The distance to the site's neighbours and change in volume per atom given below for 10 point defects in crystals that contain potassium come from calculations with PBE in VASP.

```
crystal	crystal structure	defect	mean distance to neighbours (Å)	change in volume (%)
KNbO3	R3m	25% W	1.9592	-3.63
Rb2KGaF6	Fm-3m	Na-doped, cell of 40 atoms	2.4560	-2.95
K2AgAs	Cmcm	Sr-doped, cell of 32 atoms	3.7573	-0.43
KI	rock salt	Te-doped, cell of 32 atoms	3.6209	0.22
KAu4Sn2	I4/mcm	Rb-doped, cell of 28 atoms	3.5939	0.71
KIn4	I4/mmm	Cs-doped, cell of 25 atoms	3.9665	1.55
K2PtCl4	P4/mmm	25% Sb	2.6443	1.74
KYS2	R-3m	25% As	2.9925	3.00
K2TaBiO6	Fm-3m	F-doped, cell of 30 atoms	2.2126	3.09
KLaTi2O6	Amm2	16.7% P	2.6457	30.66
```

Across this set, knowing the change in volume per atom of a crystal says little about its distance to the site's neighbours. Across the table, the change in volume per atom ranges from -3.63 % for KNbO3 with 25% W to 30.66 % for KLaTi2O6 with 16.7% P.